The table below lists the volume per atom, density and density of states near the Fermi level of 7 crystals of space group Cmmm. All values were calculated with PBE in CP2K.

| crystal | volume per atom (Å³) | density (g/cm³) | DOS within 0.2 eV of the Fermi level (states/eV per atom) |
|---|---|---|---|
| Al2CoNi | 11.88 | 6.00 | 0.663 |
| HfTi | 20.02 | 9.39 | 1.929 |
| AgMo3 | 16.36 | 10.04 | 0.681 |
| Ti2SnO | 16.21 | 5.90 | 0.430 |
| ZrHf2TiN4 | 11.21 | 10.22 | 0.364 |
| Ti2GeO | 14.76 | 5.18 | 0.392 |
| Ti2SiO | 14.18 | 4.09 | 0.381 |

The volume per atom and the density of states near the Fermi level vary largely in the same direction: a larger volume per atom usually coincides with a higher density of states near the Fermi level. One deviation concerns Ti2GeO and Al2CoNi. The volume per atom is larger for Ti2GeO, at 14.76 Å³ against 11.88 Å³, but the density of states near the Fermi level of Ti2GeO, 0.392 states/eV per atom, is lower than that of Al2CoNi, 0.663 states/eV per atom.